For this report I calculated the electron affinity and net spin moment per atom of 7 films with (11-20) faces with PBEsol, using the unnamed plane-wave code, and the results are collected in the table.

| crystal | crystal structure | film | electron affinity (eV) | net moment per atom (μB) |
|---|---|---|---|---|
| CoAs2O6(11-20) | P-31m | 9.6 Å | 5.9 | 0.333 |
| CsNiCl3(11-20) | P6_3/mmc | 10.6 Å | 4.8 | 0.400 |
| MnNiF6(11-20) | R-3 | 12.4 Å | 7.9 | 0.625 |
| GdGaO3(11-20) | – | 7 Å, Ga at the surface | 4.9 | 1.400 |
| Mn3Cd2Te5(11-20) | R3m | 9.0 Å | 4.5 | 1.496 |
| LiGdSe2(11-20) | R-3m | 6.1 Å | 3.9 | 1.750 |
| Gd2O3(11-20) | – | 7 Å, Gd at the surface | 1.7 | 2.800 |

The net spin moment per atom and the electron affinity mostly move in opposite directions: when the net spin moment per atom is larger, the electron affinity is usually smaller. For MnNiF6(11-20) and CoAs2O6(11-20), the relation is reversed. The net spin moment per atom of MnNiF6(11-20) is larger (0.625 μB against 0.333 μB), but its electron affinity is larger (7.9 eV against 5.9 eV). Of all the crystals in the table, Gd2O3(11-20) has the largest net spin moment per atom (2.800 μB) and CoAs2O6(11-20) the smallest (0.333 μB).